### Point defects in crystals that contain cobalt compared by maximum atomic spin moment and density of states near the Fermi level

Below are 11 point defects in crystals that contain cobalt with their maximum atomic spin moment and density of states near the Fermi level. The values come from optB88-vdW calculations in SIESTA. All structures were first relaxed using PBEsol.

| crystal | crystal structure | defect | max. spin moment of an atom (μB) | DOS within 0.4 eV of the Fermi level (states/eV per atom) |
|---|---|---|---|---|
| Al2CoCu | P4/mmm | Cd-doped, cell of 32 atoms | 0.0 | 0.45 |
| Al4Co3Ir | P4/mmm | 16.7% Mn | 0.5 | 0.52 |
| Al2CoNi | P2/m | Pd-doped, cell of 32 atoms | 0.5 | 0.73 |
| CdCoAs | P4/nmm | As vacancy, cell of 23 atoms | 0.6 | 0.73 |
| CoCu2Pt3 | P3m1 | 8.33% Ir | 1.8 | 0.77 |
| AlCo | R-3m | Ga-doped, cell of 32 atoms | 0.6 | 0.89 |
| Fe2Co3Ni3 | P-4m2 | 16.7% Li | 2.6 | 0.92 |
| Co | hcp | 6.25% Pt | 1.6 | 1.00 |
| Fe3Co2Ni | P4/mmm | Co-on-Ni antisite, cell of 24 atoms | 2.7 | 1.01 |
| Co3Cu3Pt2 | P-4m2 | 25% Ag | 1.7 | 1.01 |
| Co7Ir3 | P3m1 | 4.76% Ni | 1.6 | 1.16 |

The maximum atomic spin moment and the density of states near the Fermi level tend to rise together. The tendency does not hold for Fe2Co3Ni3 with 16.7% Li and Co7Ir3 with 4.76% Ni. Although Fe2Co3Ni3 with 16.7% Li has the larger maximum atomic spin moment of the two (2.6 μB, 1.6 μB), its density of states near the Fermi level of 0.92 states/eV per atom is lower than the 1.16 states/eV per atom of Co7Ir3 with 4.76% Ni. Averaged over the 4 crystals that contain aluminium, the maximum atomic spin moment is 0.4 μB, against 1.8 μB for the rest. The Co-on-Ni antisite in Fe3Co2Ni has the largest maximum atomic spin moment in the table (2.7 μB) and Cd-doped Al2CoCu the smallest (0.0 μB).